Take 17 crystals of four elements. Their elastic constant C13 and elastic constant C44 were worked out with PET-OMat-S in UPET 0.3.1, and that is what the table shows. The mean atomic mass column is different from the others, since it comes straight from the formula rather than from any calculation.

```
crystal      structure  mean atomic mass (u)  C13 (GPa)  C44 (GPa)
Sn2PbTe2Se        P3m1                 129.8      22.48       17.3
MnCoNi3Pt3       P-4m2                 109.4     138.31      104.8
Hf3Al2W3C4       P-3m1                  99.1     139.69      141.9
CoNi2Cu2Pt        P3m1                  83.1     109.19       59.8
NaAsTeSe          P3m1                  76.1      12.47        2.1
TaNbCN             P-6                  75.0     142.43      155.8
TiCoPt3Si10        R3m                  64.9      89.47       28.9
Fe5Co2Ni2Pd     P4/mmm                  62.1     141.13       93.2
HfSi3Ge2C2         R3m                  54.0     109.50       13.7
ZrCoNiSi2        I-4m2                  53.0     137.58       94.5
K4PdPtC4         P-3m1                  50.6       9.63        5.5
LuMnCoO4           R3m                  50.4     106.64       63.4
TiNb4CN4           R3m                  48.8     221.81      145.6
CaZnNiP2         I-4m2                  45.2      59.00       33.2
Y2Mn2N3Cl3       P-6m2                  43.6      15.20       13.1
ZrTiVN3           P3m1                  38.7     195.08      165.8
Li12CrMoN8       P-4m2                  15.6      32.65       64.9
```

TiNb4CN4 comes out with the highest elastic constant C13 in the table, 221.81 GPa, while K4PdPtC4 has the lowest, 9.63 GPa. There is a tendency here: where the elastic constant C13 is higher, the elastic constant C44 is usually higher too. The tendency does not hold for every pair. HfSi3Ge2C2 has the higher elastic constant C13 (109.50 GPa against 32.65 GPa for Li12CrMoN8), yet its elastic constant C44 of 13.7 GPa is lower than that of Li12CrMoN8, at 64.9 GPa. If you split the table, the 3 crystals that contain titanium come to a mean elastic constant C13 of 168.79 GPa, and the rest to 83.99 GPa.